For 17 films with (110) faces that contain selenium, the surface energy and mean nearest-neighbour distance given here were obtained from calculations with PET-MAD-S 1.6, performed in UPET 0.3.1.

| crystal | crystal structure | film | surface energy (J/m²) | mean nearest-neighbour distance (Å) |
|---|---|---|---|---|
| MgSe(110) | rock salt | 5.8 Å | 1.000 | 2.6803 |
| InAgSe2(110) | I-42d | 8.6 Å | 0.341 | 2.5665 |
| SiSe2(110) | I-42d | 10.6 Å | 0.543 | 2.2270 |
| Cd2SeS(110) | P4/mmm | 13.8 Å | 0.313 | 2.7250 |
| Pb5Te4Se(110) | I4/mmm | 12.8 Å | 0.171 | 3.0055 |
| Pb2SeS(110) | P4/mmm | 6.0 Å | 0.144 | 2.7252 |
| ZrSnSe4(110) | Imma | 5.4 Å | 0.339 | 2.5252 |
| Sn4PbSe5(110) | I4/mmm | 12.0 Å | 0.126 | 2.7434 |
| PdSe2(110) | Pa-3 | 8.8 Å | 0.551 | 2.4185 |
| HgSe(110) | zinc blende | 11.1 Å | 0.217 | 2.6333 |
| CdSe(110) | zinc blende | 8.6 Å | 0.358 | 2.5995 |
| AlAgSe2(110) | I-42d | 10.7 Å | 0.426 | 2.4188 |
| GaCuSe2(110) | I-42d | 5.9 Å | 0.422 | 2.3582 |
| PdAsSe(110) | P2_13 | 12.9 Å | 0.780 | 2.4349 |
| Cd2TeSe(110) | Pmn2_1 | 8.0 Å | 0.529 | 2.6025 |
| BeSe(110) | zinc blende | 9.1 Å | 0.551 | 2.1896 |
| SnPb4Se5(110) | I4/mmm | 9.1 Å | 0.307 | 2.9776 |

In general, the mean nearest-neighbour distance tends to be smaller where the surface energy is higher. MgSe(110) and GaCuSe2(110) do not follow the tendency. The surface energy is 1.000 J/m² for MgSe(110) and 0.422 J/m² for GaCuSe2(110), so higher for MgSe(110), while the mean nearest-neighbour distance of MgSe(110) (2.6803 Å) is larger than that of GaCuSe2(110) (2.3582 Å). Of all the entries, Pb5Te4Se(110) shows the largest mean nearest-neighbour distance (3.0055 Å), while BeSe(110) shows the smallest mean nearest-neighbour distance (2.1896 Å).